In the unnamed code, with HSE06, the maximum atomic spin moments were calculated for 11 crystals that contain vanadium, and the table reports the results. Before these calculations, all structures were relaxed with PBE+D3(BJ). The column of mean atomic mass needs no calculation, since it follows from the formula. It remains open from calculations of this kind whether all these crystals can be made, since some exist only on paper.

```
crystal	structure	max. spin moment of an atom (μB)	mean atomic mass (u)
ZrHf2VTe8	P-3m1	1.88	126.66
VWSe4	P-6m2	1.16	91.78
V2Te2SeS	P3m1	1.17	78.02
VPtS4	P2/m	1.08	62.38
V2Se3S	P3m1	1.13	61.81
HfVS4	C2/m	1.00	59.61
HfVS4	P2/m	1.01	59.61
VReMo2S8	P-6m2	0.93	57.13
VBrCl	Cm	2.46	55.43
VSnS4	P2/m	1.14	49.65
ScVCl6	P-31m	1.75	38.57
```

At 2.46 μB, the maximum atomic spin moment of VBrCl is the largest in the set. That of VReMo2S8, 0.93 μB, is the smallest. In this table, the mean atomic mass and the maximum atomic spin moment show no clear relation. The 7 crystals that contain sulfur have a mean maximum atomic spin moment of 1.07 μB, the others one of 1.81 μB.